All 11 point defects in crystals that contain silicon in the table were calculated in VASP 6.6.1 with r2SCAN, and the density of states near the Fermi level and maximum shift of a host atom given are the resulting values.

```
crystal,crystal structure,defect,DOS within 0.4 eV of the Fermi level (states/eV per atom),max. shift of a host atom (Å)
Si5GeC4,Cm,"Si vacancy (site 5 of 5), cell of 29 atoms",0.005,1.87
Si2GeSnC2,P3m1,"C vacancy (next to 4 Si), cell of 23 atoms",0.168,1.33
CoNiPdSi6,P3m1,"Pd-on-Co antisite, cell of 36 atoms",0.207,0.18
PdPtSi2,P2_1/m,"Si vacancy (site 2 of 2), cell of 31 atoms",0.218,0.16
CoNi2Si6,I4/mmm,"Co vacancy, cell of 35 atoms",0.228,0.08
TaSi2,P6_222,"Si vacancy (site 1 of 2), cell of 26 atoms",0.280,0.11
LaIrSi3,I4mm,"Ir vacancy, cell of 24 atoms",0.321,0.25
HfTiSi4,F222,"Ti-on-Hf antisite, cell of 36 atoms",0.334,0.06
Mg14SiSb,P-6m2,"N interstitial, cell of 33 atoms",0.337,0.17
LaNi2Si,R-3m,"Si vacancy, cell of 31 atoms",0.698,0.04
Cr6InSi,Pm-3,"Si-on-In antisite, cell of 32 atoms",0.711,0.11
```

In this set, the Si vacancy in LaNi2Si has the smallest maximum shift of a host atom, at 0.04 Å, and the Si vacancy in Si5GeC4 the largest maximum shift of a host atom, at 1.87 Å. The density of states near the Fermi level and the maximum shift of a host atom run roughly against each other in this table, in that a higher density of states near the Fermi level usually comes with a smaller maximum shift of a host atom. This does not hold for the N interstitial in Mg14SiSb and the Co vacancy in CoNi2Si6. The density of states near the Fermi level of the N interstitial in Mg14SiSb is higher (0.337 states/eV per atom against 0.228 states/eV per atom), but its maximum shift of a host atom of 0.17 Å is larger than the 0.08 Å of the Co vacancy in CoNi2Si6.